The work function, maximum atomic spin moment and density of states near the Fermi level of films that contain iron

The values in the table are the work function, maximum atomic spin moment and density of states near the Fermi level of 9 films that contain iron, each calculated with vdW-DF in SIESTA. Before these calculations, the crystal structures had been relaxed with PBEsol.

```
crystal,crystal structure,film,work function (eV),max. spin moment of an atom (μB),DOS within 0.2 eV of the Fermi level (states/eV per atom)
FeRu(0001),–,"8 Å, Fe at the surface",4.23,2.540,1.35
Fe3Pd(111),Cu3Au type,4.2 Å,4.60,2.781,1.17
Fe3Ni(111),Cu3Au type,4.0 Å,4.63,2.687,1.12
CrFe2(10-10),P-3m1,13.7 Å,4.20,2.357,1.02
AlFeNi2(110),–,"8 Å, Fe at the surface",4.31,2.977,0.89
FeNi(110),P4/mmm,10.5 Å,4.42,2.917,0.88
Fe2PdPt(110),Pmmm,4.3 Å,4.85,3.063,0.83
Fe3Co2Ni(110),P4/mmm,8.0 Å,4.59,2.898,0.70
Al2FeNi3(110),–,"12 Å, Fe at the surface",4.42,3.056,0.65
```

At one end of the range was Fe2PdPt(110), with a maximum atomic spin moment of 3.063 μB. At the other was CrFe2(10-10), with 2.357 μB. Broadly, the crystals with the larger maximum atomic spin moments were those with the lower densities of states near the Fermi level. The tendency did not hold for Fe3Pd(111) and CrFe2(10-10). Although Fe3Pd(111) had the larger maximum atomic spin moment, 2.781 μB against 2.357 μB, its density of states near the Fermi level was higher (1.17 states/eV per atom against 1.02 states/eV per atom). Among the 5 crystals that contain nickel, the maximum atomic spin moment averaged 2.907 μB, against 2.685 μB among the rest.